## Table of maximum zone-centre phonon frequency without LO shift, minimum optical phonon frequency and density for crystals of space group Pmn2_1 that contain arsenic

For this table I ran VASP with PBE on 8 crystals of space group Pmn2_1 that contain arsenic and took their maximum zone-centre phonon frequency without LO shift, minimum optical phonon frequency and density from the output.

| crystal | max. phonon at Γ, no LO shift (cm⁻¹) | min. optical phonon at Γ (cm⁻¹) | density (g/cm³) |
|---|---|---|---|
| RuSbAs | 272 | 93.35 | 8.5 |
| FeSbAs | 297 | 90.80 | 7.9 |
| AlNi2As | 338 | 113.04 | 6.7 |
| Mo2AsP | 383 | 135.08 | 8.0 |
| RuAsP | 438 | 129.25 | 7.2 |
| Al3AsP2 | 441 | 80.28 | 2.8 |
| In2AsN | 452 | 38.93 | 6.1 |
| OsAsP | 465 | 135.70 | 10.1 |

There is a loose tendency for crystals with a higher density to have a higher minimum optical phonon frequency too. Compare RuSbAs with RuAsP. The density of RuSbAs is 8.5 g/cm³, that of RuAsP 7.2 g/cm³, but the minimum optical phonon frequency of RuSbAs, 93.35 cm⁻¹, is lower than that of RuAsP, 129.25 cm⁻¹. With a density of 7.9 g/cm³, FeSbAs is close to Mo2AsP at 8.0 g/cm³. Their minimum optical phonon frequencies, though, are 90.80 cm⁻¹ and 135.08 cm⁻¹.